**Volume per atom and density of crystals that contain samarium: calculated values**

For 18 crystals that contain samarium, the volume per atom and density were computed with PBE in VASP, and the results appear in the table.

```
crystal    structure  volume per atom (Å³)  density (g/cm³)
SmH3              P1                   9.9             6.46
SmNiC2          Amm2                  13.2             7.32
K2SmReO6       Fm-3m                  15.1             5.63
SmO2       CdI2 type                  16.2             6.25
SmBiH3        P4/mmm                  16.2             7.42
SmF             Cmmm                  21.3             6.61
SmInO         P4/mmm                  22.0             7.07
SmW2        fluorite                  22.7            12.64
SmInO         P6_3mc                  23.2             6.71
Li2Sm         P6/mmm                  24.9             3.66
Sm3Ta     Cu3Au type                  28.2             9.31
Sm3Ta         P4/mmm                  29.2             8.98
LiSm       rock salt                  29.7             4.40
Sm3Ta          Im-3m                  29.7             8.82
SmTa3Cl2       P-6m2                  29.9             7.08
SmZn3I2         Pmm2                  30.9             5.38
SmNb          P6/mmm                  31.0             6.52
SmMg3Al        Pm-3m                  42.3             1.97
```

In this table, the density and the volume per atom showed no clear relation to each other. The rule behind every density here was simple. Mean atomic mass in u, divided by volume per atom in Å³, then multiplied by 1.6605, gave the density in g/cm³. The volume per atom ranged from 9.9 Å³ for SmH3 to 42.3 Å³ for SmMg3Al.